Comparison of work function, mean nearest-neighbour distance, density of states near the Fermi level and surface energy across films with (100) faces

Below are the work function, mean nearest-neighbour distance, density of states near the Fermi level and surface energy of 9 films with (100) faces. Every value was computed with PBEsol using the unnamed plane-wave code.

\begin{tabular}{lrrrrrr}
\hline
crystal & crystal structure & film & work function (eV) & mean nearest-neighbour distance (Å) & DOS within 0.2 eV of the Fermi level (states/eV per atom) & surface energy (J/m²) \\
\hline
W2MoSi4Ge2(100) & Fmm2 & 9.2 Å & 4.5 & 2.5410 & 0.6 & 2.274 \\
Al5Cu3Ru2(100) & C2/m & 6.1 Å & 4.6 & 2.4591 & 0.5 & 2.269 \\
Hf2SiC(100) & Pmn2\_1 & 9.6 Å & 4.1 & 2.2666 & 0.4 & 2.232 \\
CaFe2P2(100) & I4/mmm & 5.7 Å & 4.1 & 2.3176 & 0.9 & 2.111 \\
TiTaSi4(100) & Amm2 & 7.1 Å & 4.7 & 2.4667 & 0.5 & 2.015 \\
LaFeSi(100) & P4/nmm & 8.1 Å & 3.3 & 2.4309 & 1.3 & 1.544 \\
CaNiGe(100) & P4/nmm & 8.3 Å & 3.3 & 2.4873 & 0.7 & 1.008 \\
CaCu2O3(100) & Pmmn & 6.1 Å & 4.0 & 1.9014 & 0.8 & 0.817 \\
CaSb2(100) & Cmcm & 11.4 Å & 3.7 & 3.0570 & 0.5 & 0.781 \\
\hline
\end{tabular}

The surface energy ranges from 0.781 J/m² for CaSb2(100) up to 2.274 J/m² for W2MoSi4Ge2(100). There is a general tendency here: where the work function is larger, the surface energy is usually higher as well.

One exception is TiTaSi4(100) against W2MoSi4Ge2(100): TiTaSi4(100) has the larger work function (4.7 eV against 4.5 eV), yet its surface energy is lower, at 2.015 J/m² compared with 2.274 J/m². Another counter-example: although CaCu2O3(100) has a larger work function than LaFeSi(100) (4.0 eV and 3.3 eV respectively), its surface energy is lower, at 0.817 J/m² compared with 1.544 J/m². The mean surface energy is 1.179 J/m² for the 4 crystals that contain calcium and 2.067 J/m² for all the others.